## Computed minimum direct gap, minimum optical phonon frequency and basal-plane lattice thermal conductivity at 300 K for a set of crystals of space group I4_1/amd

The table below collects the minimum direct gap, minimum optical phonon frequency and basal-plane lattice thermal conductivity at 300 K of 6 crystals of space group I4_1/amd, all of which were calculated with r2SCAN in VASP 6.6.1.

| crystal | minimum direct gap (eV) | min. optical phonon at Γ (cm⁻¹) | basal-plane lattice thermal conductivity at 300 K (W/(m K)) |
|---|---|---|---|
| Si2Sn | 0.25 | 77.1 | 53.5 |
| LuInN2 | 1.55 | 117.7 | 12.2 |
| ScInN2 | 2.15 | 146.1 | 14.6 |
| YInN2 | 1.80 | 120.2 | 9.5 |
| Si2Ge | 0.66 | 111.8 | 80.9 |
| TiO2 | 2.82 | 153.1 | 13.7 |

Without exception, the order of the crystals by minimum optical phonon frequency matches their order by minimum direct gap. Of all the crystals listed, TiO2 shows the highest minimum optical phonon frequency (153.1 cm⁻¹), while the lowest minimum optical phonon frequency belongs to Si2Sn (77.1 cm⁻¹).